## Point defects in crystals that contain magnesium and their distance to the site's neighbours, maximum gap near the Fermi level and change in volume per atom

The calculations used r2SCAN in VASP 6.6.1 and cover 7 point defects in crystals that contain magnesium. For each, the table gives the distance to the site's neighbours, maximum gap near the Fermi level and change in volume per atom.

| crystal | crystal structure | defect | mean distance to neighbours (Å) | max. gap near the Fermi level (eV) | change in volume (%) |
|---|---|---|---|---|---|
| MgO | rock salt | Ca-doped, cell of 54 atoms | 2.2207 | 5.598 | 2.04 |
| Mg2C3 | Pnnm | 16.7% O | 1.9913 | 1.091 | 1.28 |
| Mg2Zn2Hg3Te7 | Cm | 14.3% Sb | 2.7525 | 0.319 | −0.42 |
| MgZn3O4 | Pmc2_1 | 6.25% N | 2.0024 | 0.680 | 0.66 |
| Mg2Cd2Te3Se | Cm | 12.5% In | 2.9147 | 1.135 | 0.97 |
| BaMg2Bi2 | P-3m1 | 25% Sn | 2.9533 | 0.563 | −0.42 |
| MgScGaO4 | R3m | Al-doped, cell of 28 atoms | 1.7972 | 3.518 | 0.19 |

Crystals with a larger change in volume per atom tend to have a larger maximum gap near the Fermi level as well. Mg2C3 with 16.7% O and Al-doped MgScGaO4 run against this tendency. Mg2C3 with 16.7% O has the larger change in volume per atom of the two (1.28 % against 0.19 %), yet its maximum gap near the Fermi level is smaller (1.091 eV against 3.518 eV).